**Crystals that contain strontium and their calculated band gaps**

The following values of band gaps were obtained from r2SCAN calculations in GPAW for 15 crystals that contain strontium. Before these calculations, the structures were relaxed with PBE. The column of mean atomic mass requires no calculation, as it is determined by the formula.

```
crystal,structure,band gap (eV),mean atomic mass (u)
SrAgSeBr,P4/nmm,1.13,88.59
SrRh2Ge2,I4/mmm,0.00,87.74
SrBiBrO2,Cmcm,3.64,81.70
SrHfO3,I4/mcm,4.61,62.82
BaSrZrHfO6,F-43m,3.94,59.07
BaSrHfTiO6,F-43m,2.87,54.73
Sr2ZrHfO6,I4/m,4.35,54.09
Sr2PH,P4/mmm,0.00,51.81
Sr2ZrSnO6,I4/m,4.49,48.12
SrLaNbZnO6,F-43m,3.06,48.08
SrY2SnO6,R32,1.77,48.01
SrSiGe2S5,Cm,1.04,46.81
Sr2TiSnO6,I4/m,3.32,43.78
SrMgTaAlO6,F-43m,2.75,41.59
SrAl2Si2,P-3m1,0.00,39.55
```

There is no clear tendency linking the band gap to the mean atomic mass here.

Calculations of this kind do not show whether all of these crystals can be made, and some of them exist only on paper.